# Density, density of states near the Fermi level and minimum optical phonon frequency for a set of crystals that contain molybdenum

The density, density of states near the Fermi level and minimum optical phonon frequency of 10 crystals that contain molybdenum were obtained from HSE06 calculations run in the unnamed plane-wave code, and the results are tabulated here.

| crystal | density (g/cm³) | DOS within 0.2 eV of the Fermi level (states/eV per atom) | min. optical phonon at Γ (cm⁻¹) |
|---|---|---|---|
| Pt2WMo (P4/mmm) | 18.482 | 0.55 | 92.56 |
| NbW4Mo (C2/m) | 15.972 | 0.30 | 153.36 |
| CuRuMo2 (Cmmm) | 10.632 | 0.48 | 61.03 |
| Ti2TaMo3 (P4/mmm) | 9.842 | 1.16 | -75.22 |
| MoC (P6_3/mmc) | 8.793 | 0.27 | 156.45 |
| TiMo2N (P4/nmm) | 8.383 | 0.38 | 109.84 |
| AlCu2Mo (P4/mmm) | 7.884 | 0.21 | 151.53 |
| Nb2V3Mo (R-3m) | 7.835 | 0.34 | 180.98 |
| Ti2CuMo (P4/mmm) | 6.979 | 0.69 | 106.94 |
| Ti2GaMo (P4/mmm) | 6.902 | 0.43 | 161.80 |

Where the minimum optical phonon frequency was higher, the density of states near the Fermi level was usually lower. The tendency did not hold for Nb2V3Mo and AlCu2Mo. Nb2V3Mo had a minimum optical phonon frequency of 180.98 cm⁻¹ and a density of states near the Fermi level of 0.34 states/eV per atom, while AlCu2Mo had 151.53 cm⁻¹ and 0.21 states/eV per atom, so the higher minimum optical phonon frequency came with the higher density of states near the Fermi level. The minimum optical phonon frequency ranged from -75.22 cm⁻¹ for Ti2TaMo3 to 180.98 cm⁻¹ for Nb2V3Mo.

A negative frequency in the following table was the record of an imaginary phonon mode. Such a mode showed that the structure could not remain stable in the form that was computed.